Using VASP at the PBE+D3(BJ) level, we have calculated the maximum shift of a host atom and outward shift of the neighbours of 17 point defects in crystals that contain zirconium, and the table below sets them side by side.

| crystal | crystal structure | defect | max. shift of a host atom (Å) | mean outward shift of neighbours (Å) |
|---|---|---|---|---|
| ZrTiBr3Cl3 | P31m | Br vacancy, cell of 23 atoms | 0.39 | 0.31 |
| ZrTiS4 | P3m1 | S vacancy (site 3 of 4), cell of 23 atoms | 0.27 | 0.26 |
| ZrMoTeS3 | P3m1 | Te-on-Mo antisite, cell of 24 atoms | 0.15 | 0.14 |
| ZrSnTe2S2 | P3m1 | Sn-on-S antisite (next to 3 Zr), cell of 24 atoms | 0.20 | 0.10 |
| ZrHfSe2S2 | P-3m1 | Hf vacancy, cell of 23 atoms | 0.80 | 0.08 |
| ZrWSeS3 | P3m1 | Zr-on-W antisite, cell of 24 atoms | 0.19 | 0.08 |
| ZrHfSnSe6 | P3m1 | Se vacancy (site 5 of 6), cell of 35 atoms | 0.08 | 0.08 |
| ZrHf3Se3S5 | Pm | S vacancy (site 4 of 5), cell of 23 atoms | 0.08 | 0.07 |
| Zr2HfSe4S2 | P3m1 | Se vacancy (site 3 of 4), cell of 35 atoms | 0.06 | 0.06 |
| ZrHf3S8 | C2/m | S vacancy (site 4 of 4), cell of 23 atoms | 0.11 | 0.05 |
| Zr2TeS3 | P3m1 | S vacancy (site 1 of 3), cell of 23 atoms | 0.04 | 0.03 |
| ZrHfSe3S | P3m1 | Se-on-S antisite, +0.75% biaxial strain in the (0001) plane, cell of 24 atoms | 0.04 | 0.03 |
| ZrSnSe4 | P-3m1 | Se vacancy (next to 3 Sn), cell of 23 atoms | 0.61 | 0.02 |
| ZrBr3 | P6_3/mcm | Zr vacancy, cell of 23 atoms | 0.41 | 0.02 |
| ZrO2 | CdI2 type | O vacancy, cell of 26 atoms | 0.07 | 0.01 |
| ZrHf2Se6 | P-3m1 | Hf vacancy, cell of 35 atoms | 0.09 | -0.05 |
| ZrWS4 | P-6m2 | Zr vacancy, cell of 23 atoms | 1.51 | -0.06 |

Of the crystals in the table, the Br vacancy in ZrTiBr3Cl3 has the largest outward shift of the neighbours, 0.31 Å, and the Zr vacancy in ZrWS4 the smallest, -0.06 Å. Setting the maximum shift of a host atom beside the outward shift of the neighbours, we see no recognizable trend in the values of this table.